For 13 crystals of four elements, the formation energy and mean nearest-neighbour distance were calculated with MACE-MPA-0+D3(BJ), using MACE, and are summarised in the table.

| crystal | structure | formation energy (eV/atom) | mean nearest-neighbour distance (Å) |
|---|---|---|---|
| ScInCu2O4 | P-31m | -1.8653 | 1.92 |
| MgZnAl4O8 | F-43m | -3.0316 | 1.93 |
| Zn2GeSnO6 | R3 | -1.7341 | 1.95 |
| MgZnSnO4 | Pmc2_1 | -2.0781 | 1.97 |
| GaIn3Cd2O8 | R-3m | -1.7002 | 2.11 |
| La2ZnSnO6 | Fm-3m | -2.5871 | 2.17 |
| LaIn2BiO6 | P-3m1 | -2.1592 | 2.18 |
| AlGa2AsP2 | P3m1 | -0.4266 | 2.37 |
| WMo2Se3S3 | Cm | -0.8157 | 2.45 |
| LiIn2CuSe4 | I-4 | -0.6485 | 2.47 |
| Ga2In2TeS3 | R3m | -0.5212 | 2.52 |
| WMoTe2Se2 | P3m1 | -0.3875 | 2.61 |
| LaYGeI2 | R3m | -1.4741 | 3.06 |

A general tendency is seen: as the mean nearest-neighbour distance becomes larger, the formation energy mostly becomes higher too. The tendency does not hold for LaYGeI2 compared with AlGa2AsP2. With mean nearest-neighbour distance values of 3.06 Å and 2.37 Å, their formation energies are -1.4741 eV/atom and -0.4266 eV/atom, so the formation energy of LaYGeI2 is lower. Although the mean nearest-neighbour distance is almost equal for ScInCu2O4 and MgZnAl4O8 (1.92 Å against 1.93 Å), the formation energy differs clearly, at -1.8653 eV/atom and -3.0316 eV/atom.